Density and volume per atom of crystals that contain molybdenum

For 14 crystals that contain molybdenum, we calculated the density and volume per atom with PBEsol, running Quantum ESPRESSO. Here is what came out. Unlike the other columns, the mean atomic mass comes straight from the formula rather than from the calculations.

```
crystal,structure,mean atomic mass (u),density (g/cm³),volume per atom (Å³)
MoP4,C2/c,44.0,4.591,15.90
Zr3AlMo2N6,P3m1,48.0,7.461,10.69
HfMoO5,Pmn2_1,50.6,5.947,14.14
Zr2MoC2N,P3m1,52.7,7.566,11.57
Nb4MoN5,R-3m,53.8,8.618,10.36
Al2Co3Mo,P4/mmm,54.5,7.793,11.60
NbCo10Mo,R-3,64.8,9.648,11.16
Ni4Mo,I4/m,66.1,9.800,11.21
Ta3CrMo2N6,P3m1,72.6,12.180,9.89
TaMoN2,P-3m1,76.2,12.439,10.18
NiMo5,P-6m2,89.7,10.120,14.72
WMoGeC,P3m1,91.1,11.851,12.77
CuIrMo2,Pmm2,111.9,13.314,13.96
CoRe6Mo,P-6m2,159.0,18.695,14.12
```

Where the mean atomic mass is higher, the density is usually higher too. A case that breaks the pattern is NiMo5 next to Ta3CrMo2N6. Its mean atomic mass is higher, 89.7 u compared with 72.6 u, and still its density is lower, 10.120 g/cm³ compared with 12.180 g/cm³. Why is NiMo5 less dense than Ta3CrMo2N6 when its atoms are heavier? They are spread out more, at 14.72 Å³ per atom compared with 9.89 Å³. Density is mean atomic mass over volume per atom, so the larger volume settles it. The same happens with WMoGeC and TaMoN2. At 91.1 u, WMoGeC has the higher mean atomic mass (76.2 u for TaMoN2), and still its density of 11.851 g/cm³ is lower than the 12.439 g/cm³ found for TaMoN2. WMoGeC has the heavier atoms, yet it is the less dense of the two. The reason is that its atoms take up more room, with a volume per atom of 12.77 Å³ against 10.18 Å³ for TaMoN2. CoRe6Mo comes out on top for density with 18.695 g/cm³, while MoP4 sits at the bottom with 4.591 g/cm³.

As a caveat, this kind of calculation does not show which of these crystals can be made, and some exist only on paper.